Minimum direct gaps computed for crystals that contain tin

The minimum direct gaps given here for 8 crystals that contain tin are results of r2SCAN+rVV10 calculations carried out with VASP 6.6.1. Relaxation of the crystal structures had been carried out with PBE+D3(BJ) in advance. Mean atomic masses are taken from the chemical formula and are not results of the calculations.

| crystal | minimum direct gap (eV) | mean atomic mass (u) |
|---|---|---|
| SnPbBiP (R3m) | 0.203 | 141 |
| GeSn4Se5S5 (P3m1) | 0.775 | 74 |
| ZrSnO4 (P-3m1) | 2.858 | 46 |
| ZrSnSe3S (P3m1) | 1.178 | 80 |
| TiSnS4 (P-3m1) | 0.730 | 49 |
| TiSnSe3S (P3m1) | 0.446 | 73 |
| HfSnSe3S (P3m1) | 1.248 | 94 |
| TiSnSe2S2 (P3m1) | 0.442 | 65 |

No systematic connection between the minimum direct gap and the mean atomic mass can be made out from the values listed. Averaged over the 3 crystals that contain titanium, the minimum direct gap is 0.539 eV. Over the other crystals it is 1.252 eV.

The minimum direct gap ranges from 0.203 eV for SnPbBiP to 2.858 eV for ZrSnO4. In the series TiSnSe3S 0.446 eV, ZrSnSe3S 1.178 eV, HfSnSe3S 1.248 eV, one element moves down its group at each step, and the minimum direct gap rises each time.